We run CP2K with PBEsol on 8 crystals that contain selenium and report their calculated mean nearest-neighbour distance and density in the table. The column for mean atomic mass follows directly from each formula and involves no calculation of the crystal.

\begin{tabular}{lrrrr}
\hline
crystal & structure & mean atomic mass (u) & mean nearest-neighbour distance (Å) & density (g/cm³) \\
\hline
GeSb2Te2Se2 & Imm2 & 104.18 & 2.75 & 5.8 \\
HfSnSe4 & Imma & 102.18 & 2.69 & 6.4 \\
Cd5Se4O & I4/mmm & 89.39 & 2.57 & 7.0 \\
Pb4Te2SeS & Pmmm & 149.38 & 3.15 & 7.8 \\
BaPdSe3 & P6\_3/mmc & 96.13 & 2.72 & 6.2 \\
ZnHgSe2 & R-3m & 105.98 & 2.70 & 8.4 \\
GeSn3Te3Se & R3m & 111.32 & 2.89 & 6.1 \\
SnPb4Se5 & R-3m & 134.24 & 3.07 & 7.6 \\
\hline
\end{tabular}

Crystals with a larger mean nearest-neighbour distance mostly have a higher mean atomic mass as well. One exception involves GeSb2Te2Se2 and ZnHgSe2. The mean nearest-neighbour distance of GeSb2Te2Se2 is larger (2.75 Å against 2.70 Å), but its mean atomic mass is lower (104.18 u against 105.98 u). Of all entries, Pb4Te2SeS has the largest mean nearest-neighbour distance, at 3.15 Å, and Cd5Se4O has the smallest, at 2.57 Å.